Crystals that contain oxygen: density and mean nearest-neighbour distance

The table below lists the density and mean nearest-neighbour distance of 11 crystals that contain oxygen, calculated with PET-OMat-S in UPET 0.3.1. The column for mean atomic mass requires no calculation of the kind described above. It is determined by the formula.

```
crystal    structure  density (g/cm³)  mean nearest-neighbour distance (Å)  mean atomic mass (u)
Sr2ZrHfO6       I4/m             6.40                                2.196                 54.09
HfAg2PbO4      P-6m2             8.07                                2.182                 83.18
La2ScRuO6     P4/mmm             6.63                                2.170                 51.98
LaTaPb2O6       C2/m             8.70                                2.152                 83.03
Ba2NiMoO6      Fm-3m             6.43                                2.150                 52.53
K2HfMoO6      P4/mmm             5.56                                2.142                 44.86
MnPtO4          Cmmm             8.11                                1.973                 52.34
VTeO4         P2_1/c             5.07                                1.874                 40.42
TiSi3O8         Immm             4.13                                1.798                 21.68
MgVPO6            Cm             2.92                                1.669                 22.47
SiO2          C222_1             2.13                                1.621                 20.03
```

The largest mean nearest-neighbour distance in the table belongs to Sr2ZrHfO6, at 2.196 Å. The smallest belongs to SiO2, at 1.621 Å. A higher mean atomic mass generally goes together with a larger mean nearest-neighbour distance in this table. The tendency does not hold for Ba2NiMoO6 and La2ScRuO6. Although the mean atomic mass of Ba2NiMoO6 is higher (52.53 u, compared with 51.98 u), its mean nearest-neighbour distance of 2.150 Å is smaller than the 2.170 Å of La2ScRuO6.

The calculations say nothing about whether all of these crystals can be made. Some of them have not been made and exist only as proposals.